Below are 17 crystals that contain phosphorus with their minimum direct gaps, calculated with PBE0 using PySCF. The crystal structures were relaxed beforehand with r2SCAN. The mean atomic mass comes straight from the formula, not from the calculations. Keep in mind that some of these crystals have only been described on paper. The calculations do not tell us whether all of them can be made.

\begin{tabular}{lrr}
\hline
crystal & mean atomic mass (u) & minimum direct gap (eV) \\
\hline
Al2GaInSbAsP2 (Cm) & 62.14 & 1.261 \\
AlP (zinc blende) & 28.98 & 4.921 \\
B4PN3 (P-43m) & 14.53 & 3.683 \\
AlIn3Sb2P2 (Amm2) & 84.61 & 1.307 \\
Ga3As2P (I-4m2) & 65.00 & 2.217 \\
BP (zinc blende) & 20.89 & 5.125 \\
BaP (P-6m2) & 84.15 & 2.005 \\
AlInP2 (Pmn2\_1) & 50.94 & 2.956 \\
Al3As2P (I-4m2) & 43.63 & 3.299 \\
Al3P2N (P3m1) & 26.15 & 1.627 \\
Al2GaP2N (P3m1) & 33.27 & 1.600 \\
InP (zinc blende) & 72.90 & 1.905 \\
BP (wurtzite) & 20.89 & 4.390 \\
Al4SbAsP2 (P-42m) & 45.82 & 1.830 \\
In3As2P (I-4m2) & 87.55 & 1.013 \\
GaP (zinc blende) & 50.35 & 3.345 \\
AlIn3P4 (P-43m) & 61.92 & 2.706 \\
\hline
\end{tabular}

The mean atomic mass mostly goes down as the minimum direct gap goes up. Compare AlInP2 and Al3P2N. The minimum direct gap is 2.956 eV for AlInP2 and 1.627 eV for Al3P2N, so AlInP2 has the larger minimum direct gap. Still, its mean atomic mass of 50.94 u is higher than the 26.15 u of Al3P2N. The range of minimum direct gap runs from 1.013 eV for In3As2P up to 5.125 eV for BP (zinc blende).